## Computed gap between filled and empty levels and substitution energy across selenium-doped crystals that contain sulfur

Below are the gap between filled and empty levels and substitution energy of 14 selenium-doped crystals that contain sulfur. All values come from PBEsol calculations run in VASP.

```
crystal     crystal structure                             defect  gap between filled and empty levels (eV)  substitution energy (eV)
SrSO3                  P2_1/m         Se-doped, cell of 30 atoms                                     4.073                     1.647
Al2CdS4                spinel         Se-doped, cell of 28 atoms                                     2.257                     0.493
SiS2                        –  Se-doped, sheet, cell of 36 atoms                                     1.493                     0.441
TiS2                    Fd-3m         Se-doped, cell of 48 atoms                                     0.000                     0.337
MgCdS2                   P3m1         Se-doped, cell of 36 atoms                                     1.876                     0.336
NaInS2                   R-3m         Se-doped, cell of 28 atoms                                     1.712                     0.278
BaS2                     C2/c         Se-doped, cell of 24 atoms                                     1.319                     0.205
CdS               zinc blende         Se-doped, cell of 32 atoms                                     0.960                     0.153
As2S3                       –  Se-doped, sheet, cell of 20 atoms                                     2.103                     0.144
CdHgS2                 P6_3mc         Se-doped, cell of 32 atoms                                     0.090                     0.116
Cd2HgS3                  P3m1         Se-doped, cell of 36 atoms                                     0.181                     0.109
GeBi2Te2S2                  –  Se-doped, sheet, cell of 28 atoms                                     0.062                     0.074
SbAsTe2S                  R3m         Se-doped, cell of 35 atoms                                     0.000                    -0.066
CdHgTeS                   R3m         Se-doped, cell of 28 atoms                                     0.000                    -0.419
```

The highest substitution energy in the table belongs to Se-doped SrSO3, at 1.647 eV, and the lowest to Se-doped CdHgTeS, at -0.419 eV. In general, the gap between filled and empty levels is larger where the substitution energy is higher, with some exceptions. The trend does not hold for Se-doped TiS2 and Se-doped As2S3. Although Se-doped TiS2 has the higher substitution energy (0.337 eV against 0.144 eV), its gap between filled and empty levels is smaller: 0.000 eV against 2.103 eV. Averaged over the 3 crystals that contain tellurium, the substitution energy is -0.137 eV, compared with 0.387 eV for all others. With almost equal substitution energies, 0.337 eV for Se-doped TiS2 and 0.336 eV for Se-doped MgCdS2, the two still differ in gap between filled and empty levels: 0.000 eV against 1.876 eV. All defects considered here are neutral. Their energies refer to atoms exchanged with the pure elements.